## Density of states near the Fermi level and substitution energy of point defects in crystals that contain germanium

This table holds calculated density of states near the Fermi level and substitution energy for 6 point defects in crystals that contain germanium. The method was r2SCAN, run in VASP 6.6.1.

\begin{tabular}{lrrrr}
\hline
crystal & crystal structure & defect & DOS within 0.4 eV of the Fermi level (states/eV per atom) & substitution energy (eV) \\
\hline
SiGeSn2 & P3m1 & Bi-doped, cell of 32 atoms & 0.2 & 0.862 \\
Hf2Ge & I4/mcm & Si-doped, cell of 24 atoms & 0.4 & -0.191 \\
Mo3Ge & Pm-3n & V-doped, cell of 32 atoms & 0.5 & -0.646 \\
Pt2SiGe & Pm & Sb-doped, cell of 32 atoms & 0.3 & 0.923 \\
Si3Ge2C & P3m1 & Sn-doped, cell of 24 atoms & 0.1 & 1.248 \\
Cu2GeSe3 & Imm2 & Bi-doped, cell of 30 atoms & 0.2 & 1.790 \\
\hline
\end{tabular}

Here density of states near the Fermi level and substitution energy mostly move in opposite directions. A higher density of states near the Fermi level usually comes with a lower substitution energy. Compare Sb-doped Pt2SiGe and Bi-doped SiGeSn2. Sb-doped Pt2SiGe has the higher density of states near the Fermi level, 0.3 states/eV per atom against 0.2 states/eV per atom. But its substitution energy, 0.923 eV, is higher than the 0.862 eV of Bi-doped SiGeSn2. The highest substitution energy belongs to Bi-doped Cu2GeSe3, with 1.790 eV. The lowest substitution energy belongs to V-doped Mo3Ge, with -0.646 eV. Each defect carries no charge. The energies assume atoms are exchanged with the pure elements.